## Computed work function and density of states near the Fermi level for films that contain nitrogen

Below are the work function and density of states near the Fermi level of 13 films that contain nitrogen. All values were calculated with r2SCAN in VASP 6.6.1. Before these calculations, the crystal structures were relaxed with PBE.

| crystal | crystal structure | film | work function (eV) | DOS within 0.2 eV of the Fermi level (states/eV per atom) |
|---|---|---|---|---|
| Ta2NbCN2(010) | Amm2 | 4.6 Å | 4.452 | 1.0 |
| Ti2Mo2CN(100) | Imm2 | 6.3 Å | 3.820 | 0.9 |
| Nb2CN(100) | Imm2 | 7.5 Å | 4.015 | 0.7 |
| TiNb2MoN4(11-20) | P-6m2 | 7.3 Å | 3.631 | 0.6 |
| HfTi3N4(010) | C2/m | 7.7 Å | 3.074 | 0.5 |
| VMoN2(10-10) | P-3m1 | 9.7 Å | 4.317 | 0.5 |
| LaNiBN(100) | P4/nmm | 5.6 Å | 2.819 | 0.5 |
| Zr2TiNbN4(010) | C2/m | 7.9 Å | 2.882 | 0.5 |
| HfNb3N4(100) | Imm2 | 6.0 Å | 3.888 | 0.5 |
| Ti2CrN3(10-10) | P-3m1 | 10.4 Å | 3.752 | 0.4 |
| Zr2HfCN2(001) | Immm | 9.8 Å | 2.277 | 0.4 |
| ZrTiCrN3(010) | Imm2 | 8.8 Å | 2.881 | 0.3 |
| Hf2CN(010) | Pmmn | 6.9 Å | 2.758 | 0.2 |

As a tendency, crystals with a larger work function also showed a higher density of states near the Fermi level. A counterexample was Ti2CrN3(10-10) compared with LaNiBN(100). Its work function of 3.752 eV exceeded the 2.819 eV of LaNiBN(100), but its density of states near the Fermi level of 0.4 states/eV per atom was lower than the 0.5 states/eV per atom of LaNiBN(100). Across the table, the 4 crystals that contain hafnium had a mean density of states near the Fermi level of 0.4 states/eV per atom, and the others one of 0.6 states/eV per atom.